Calculations with PBEsol in the unnamed code have given us the band gap and volume per atom of 8 crystals of space group P2_12_12_1, which are set out in the table below.

| crystal | band gap (eV) | volume per atom (Å³) |
|---|---|---|
| Ba3B2N4 | 2.50 | 18.716 |
| KSi2BO6 | 5.41 | 12.294 |
| HfTiO4 | 2.63 | 11.773 |
| Ba3B2As4 | 1.33 | 30.177 |
| Rb2PbO2 | 2.40 | 24.553 |
| Ba3B2P4 | 1.52 | 28.242 |
| Li2PbO2 | 1.94 | 13.284 |
| TiSnO4 | 2.74 | 11.737 |

Of all the entries, Ba3B2As4 shows the largest volume per atom, namely 30.177 Å³, and TiSnO4 the smallest, namely 11.737 Å³. The table suggests that a larger volume per atom goes, more often than not, with a smaller band gap. Against this trend, Ba3B2N4 combines a larger volume per atom than Li2PbO2 (18.716 Å³ versus 13.284 Å³) with a band gap that is larger (2.50 eV versus 1.94 eV). Along Ba3B2N4 18.716 Å³, Ba3B2P4 28.242 Å³, Ba3B2As4 30.177 Å³, where only one element is replaced by the next one down its group, each step brings a rise in the volume per atom. For the rest of the table the mean volume per atom is 25.712 Å³, whereas for the 5 crystals that contain oxygen it is 14.728 Å³.

As is usual for PBEsol, the calculated band gaps are expected to be smaller than those found by measurement.